# Calculated net spin moments per atom for crystals of space group P6_3/mmc

The table below gives the net spin moments per atom of 8 crystals of space group P6_3/mmc, calculated with PBE in Quantum ESPRESSO 7.5. Structural relaxation was carried out separately, with PBEsol, before the present calculations were run. The mean atomic mass is not a calculated result but follows directly from the chemical formula.

<table>
<tr><th>crystal</th><th>mean atomic mass (u)</th><th>net moment per atom (μB)</th></tr>
<tr><td>Zr2VN</td><td>61.85</td><td>0.3</td></tr>
<tr><td>ZrMn2</td><td>67.03</td><td>0.4</td></tr>
<tr><td>MnIr3</td><td>157.90</td><td>0.4</td></tr>
<tr><td>Zr2CrN</td><td>62.11</td><td>0.5</td></tr>
<tr><td>FeSi</td><td>41.97</td><td>0.7</td></tr>
<tr><td>CrP</td><td>41.48</td><td>0.8</td></tr>
<tr><td>Cr4AlN3</td><td>34.62</td><td>0.8</td></tr>
<tr><td>ScFe2</td><td>52.22</td><td>0.8</td></tr>
</table>

Among the crystals that contain zirconium, 3 in all, the mean net spin moment per atom comes to 0.4 μB, whereas the other entries give a mean of 0.7 μB. As a rule, though not without exceptions, the crystals with a larger net spin moment per atom are those with a lower mean atomic mass. An exception is ZrMn2 compared with Zr2VN: although the net spin moment per atom of ZrMn2 is larger (0.4 μB against 0.3 μB), its mean atomic mass is higher (67.03 u against 61.85 u).